Refractive index at 193 nm, extinction coefficient at 589 nm and median optical transition energy for a set of crystals that contain silicon

Using VASP with r2SCAN (shifted to the HSE06 gap), the refractive index at 193 nm, extinction coefficient at 589 nm and median optical transition energy were calculated for 7 crystals that contain silicon, and the table below gives the values.

```
crystal             refractive index at 193 nm  extinction coefficient at 589 nm  median optical transition energy (eV)
Si3Sn3N8 (Pm)                             2.35                             0.000                                    9.5
CaAu2SiS4 (I222)                          2.34                             0.000                                    6.6
Si2PN3 (P2_1)                             3.02                             0.000                                    7.7
Mo3Si4Ge2 (C2)                            2.93                             2.121                                    3.5
MoSi2 (P6_222)                            3.09                             1.397                                    4.0
Sr2SiGeO6 (P4/mmm)                        2.04                             0.000                                   12.6
Sr2SiGeO6 (Pmma)                          2.07                             0.000                                   12.6
```

On the whole, a higher refractive index at 193 nm goes with a lower median optical transition energy in this table. Against this trend, Si3Sn3N8 has a higher refractive index at 193 nm than CaAu2SiS4 (2.35 and 2.34), but a median optical transition energy that is higher, 9.5 eV as opposed to 6.6 eV. Of all the entries, MoSi2 reaches the highest refractive index at 193 nm and Sr2SiGeO6 (P4/mmm) the lowest refractive index at 193 nm, at 3.09 and 2.04 respectively.